Here we look at 12 crystals of four elements. Their elastic constant C12, elastic constant C33, elastic constant C11 and formation energy were calculated with PET-OMat-S, using UPET, and are collected in the table.

\begin{tabular}{lrrrrr}
\hline
crystal & structure & C12 (GPa) & C33 (GPa) & C11 (GPa) & formation energy (eV/atom) \\
\hline
MgPbSeS & P3m1 & 29 & 55.4 & 44.57 & -0.81 \\
MgHg3SeS3 & R3m & 39 & 77.1 & 72.04 & -0.45 \\
Al4In3As4P3 & R3m & 40 & 126.5 & 113.88 & -0.37 \\
AlGa2BAs4 & R3m & 41 & 156.5 & 125.43 & -0.14 \\
MgZnGa2Ge2 & P3m1 & 75 & 48.7 & 65.48 & 0.03 \\
KVCuN2 & P-4m2 & 76 & 114.2 & 160.05 & -0.29 \\
ScZrMnCo & P4mm & 80 & 152.2 & 173.29 & -0.18 \\
Al3NiAgIr & P4mm & 96 & 159.7 & 241.50 & -0.55 \\
MnCo2RuPb2 & P-3m1 & 99 & 152.2 & 207.10 & 0.38 \\
ZrHfAl3C4 & P-6m2 & 116 & 339.3 & 390.21 & -0.53 \\
Al3CoNiCu & P4mm & 123 & 185.7 & 193.34 & -0.50 \\
TiTaAl3Ni3 & R3m & 126 & 264.2 & 220.77 & -0.41 \\
\hline
\end{tabular}

For this set, the formation energy and the elastic constant C33 appear to be unrelated. Of the crystals in the table, 3 contain cobalt. Their mean formation energy is −0.10 eV/atom, compared with −0.39 eV/atom for all the others. Of the crystals in the table, MnCo2RuPb2 has the highest formation energy, 0.38 eV/atom, and MgPbSeS the lowest, −0.81 eV/atom.